**Computed mean nearest-neighbour distance and density of crystals of space group I-4m2**

Recorded below are the mean nearest-neighbour distance and density of 14 crystals of space group I-4m2. Every value was calculated with r2SCAN+D3(BJ) using VASP 6.6.1.

```
crystal      mean nearest-neighbour distance (Å)  density (g/cm³)
InSb                                      3.0143            7.280
GaSb                                      2.8245            6.942
AlSb                                      2.8131            5.428
RbCd2AsSe                                 2.7435            4.633
In3Sb2As                                  2.7421            5.660
In5As4P                                   2.6092            5.459
Al3Sb2As                                  2.5721            4.120
Al4GaSb2As3                               2.5154            4.304
Al8Sb4AsP3                                2.4689            3.663
AlIn2P3                                   2.4561            4.117
Al3Ga2As5                                 2.4440            4.387
Al4GaAs3P2                                2.4040            3.576
AlGa2P3                                   2.3526            3.576
AlGa4As4N                                 2.3217            5.190
```

On the whole, the mean nearest-neighbour distance is larger where the density is higher. A departure from this is found for AlGa4As4N and Al8Sb4AsP3. Although the density of AlGa4As4N is higher (5.190 g/cm³ versus 3.663 g/cm³), its mean nearest-neighbour distance is smaller (2.3217 Å versus 2.4689 Å).

Each step down the group gives a higher value of density: AlSb 5.428 g/cm³, GaSb 6.942 g/cm³, InSb 7.280 g/cm³. The 9 crystals that contain aluminium have a mean density of 4.262 g/cm³, the remainder one of 5.995 g/cm³.